Crystals that contain copper and their calculated volume per atom, density and density of states near the Fermi level

For 15 crystals that contain copper, the volume per atom, density and density of states near the Fermi level were computed at the PBEsol level with GPAW. The results are collected in the table. No calculation is required for the mean atomic mass, which is determined by the formula.

<table>
<tr><th>crystal</th><th>structure</th><th>volume per atom (Å³)</th><th>density (g/cm³)</th><th>DOS within 0.2 eV of the Fermi level (states/eV per atom)</th><th>mean atomic mass (u)</th></tr>
<tr><td>NaInCu2O4</td><td>Amm2</td><td>11.7</td><td>5.9</td><td>0.2</td><td>41</td></tr>
<tr><td>CuAuGe2</td><td>Pmn2_1</td><td>17.3</td><td>9.7</td><td>0.3</td><td>101</td></tr>
<tr><td>MnCu2SnS4</td><td>I-42m</td><td>19.7</td><td>4.5</td><td>0.2</td><td>54</td></tr>
<tr><td>Zr4Cu4HgGe</td><td>Cmmm</td><td>16.7</td><td>8.9</td><td>0.8</td><td>89</td></tr>
<tr><td>CoCu3</td><td>Cmmm</td><td>11.1</td><td>9.3</td><td>0.7</td><td>62</td></tr>
<tr><td>TiNb2Cu6Pt</td><td>P4mm</td><td>13.4</td><td>10.0</td><td>0.8</td><td>81</td></tr>
<tr><td>NiCu7</td><td>C2/m</td><td>11.3</td><td>9.3</td><td>0.4</td><td>63</td></tr>
<tr><td>CuAg2Sn</td><td>I-4m2</td><td>16.8</td><td>9.8</td><td>0.3</td><td>99</td></tr>
<tr><td>Cu2AgPd</td><td>P4/mmm</td><td>13.5</td><td>10.5</td><td>0.3</td><td>85</td></tr>
<tr><td>HfCu2P2</td><td>P-3m1</td><td>15.0</td><td>8.2</td><td>0.1</td><td>74</td></tr>
<tr><td>CuAg2Sn</td><td>Pmn2_1</td><td>16.8</td><td>9.8</td><td>0.3</td><td>99</td></tr>
<tr><td>Cu6Ag</td><td>C2/m</td><td>12.2</td><td>9.5</td><td>0.3</td><td>70</td></tr>
<tr><td>Al4Cu2W3</td><td>C222</td><td>14.4</td><td>10.1</td><td>0.8</td><td>87</td></tr>
<tr><td>BaInCuH6</td><td>F-43m</td><td>12.6</td><td>4.7</td><td>0.1</td><td>36</td></tr>
<tr><td>NiCu4PdSn2</td><td>Pmm2</td><td>13.9</td><td>9.8</td><td>0.4</td><td>82</td></tr>
</table>

Where the mean atomic mass is higher, the density is, as a rule, higher too. This tendency is not followed by CuAuGe2 and Cu2AgPd. Although CuAuGe2 has the higher mean atomic mass (101 u against 85 u), its density is lower (9.7 g/cm³ against 10.5 g/cm³). Heavier atoms are found in CuAuGe2 than in Cu2AgPd, yet CuAuGe2 has the lower density. The reason lies in the volume per atom, which is 17.3 Å³ for CuAuGe2 and 13.5 Å³ for Cu2AgPd. As density equals mean atomic mass over volume per atom, the larger volume of CuAuGe2 decides the comparison.